# Crystals of space group P6_3/mmc that contain phosphorus: density, formation energy and mean nearest-neighbour distance

The density, formation energy and mean nearest-neighbour distance listed here for 14 crystals of space group P6_3/mmc that contain phosphorus are calculated values (PBEsol, VASP). The mean atomic mass is given by the formula rather than calculated.

| crystal | density (g/cm³) | formation energy (eV/atom) | mean nearest-neighbour distance (Å) | mean atomic mass (u) |
|---|---|---|---|---|
| Ag3P | 8.66 | 0.1434 | 2.55 | 88.65 |
| Li2AgP | 4.20 | -0.5096 | 2.49 | 38.18 |
| CaCuP | 4.16 | -0.8968 | 2.54 | 44.87 |
| InGeP | 5.80 | 0.2883 | 2.73 | 72.81 |
| NaBeP | 2.06 | -0.4458 | 2.42 | 20.99 |
| ZrP | 5.59 | -1.4780 | 2.60 | 61.10 |
| K3P | 1.80 | -0.2223 | 3.27 | 37.07 |
| SrCuP | 5.01 | -0.8498 | 2.62 | 60.71 |
| MgCuP | 4.31 | -0.4149 | 2.45 | 39.61 |
| Zr2P2S | 4.52 | -0.8716 | 2.62 | 55.29 |
| MoP2 | 5.91 | 0.1968 | 2.43 | 52.63 |
| Na3P | 1.81 | -0.3305 | 2.87 | 24.99 |
| K5AuP2 | 2.98 | -0.3722 | 2.90 | 56.80 |
| SrAl2P2 | 3.02 | -0.7158 | 2.56 | 40.71 |

No pattern connecting formation energy and mean nearest-neighbour distance emerges from this table. No steady rise or fall in formation energy appears down the group: MgCuP -0.4149 eV/atom, CaCuP -0.8968 eV/atom, SrCuP -0.8498 eV/atom.